**Computed values for films with (001) faces: density of states near the Fermi level and mean nearest-neighbour distance**

The table below covers 9 films with (001) faces. For each one it gives the density of states near the Fermi level and mean nearest-neighbour distance as I computed them with PBE in Quantum ESPRESSO.

```
crystal,crystal structure,film,DOS within 0.2 eV of the Fermi level (states/eV per atom),mean nearest-neighbour distance (Å)
TaB(001),rock salt,11.5 Å,0.23,2.259
Cu(001),fcc,9.1 Å,0.29,2.534
Au(001),fcc,4.2 Å,0.33,2.903
HfTaWSi6(001),–,"13 Å, Hf at the surface",0.44,2.576
HfMoSi(001),Pnma,16.4 Å,0.54,2.586
HfVAs(001),–,"7 Å, As at the surface",0.67,2.643
TiSi(001),Pnma,10.0 Å,0.87,2.468
W(001),bcc,6.4 Å,1.19,2.625
NiMo(001),P4/nmm,10.9 Å,1.58,2.511
```

The mean nearest-neighbour distance tells you little about the density of states near the Fermi level in this table. I don't see a consistent pattern. The mean nearest-neighbour distance of Cu(001) (2.534 Å) is very close to that of NiMo(001) (2.511 Å). Their density of states near the Fermi level is not: I get 0.29 states/eV per atom and 1.58 states/eV per atom.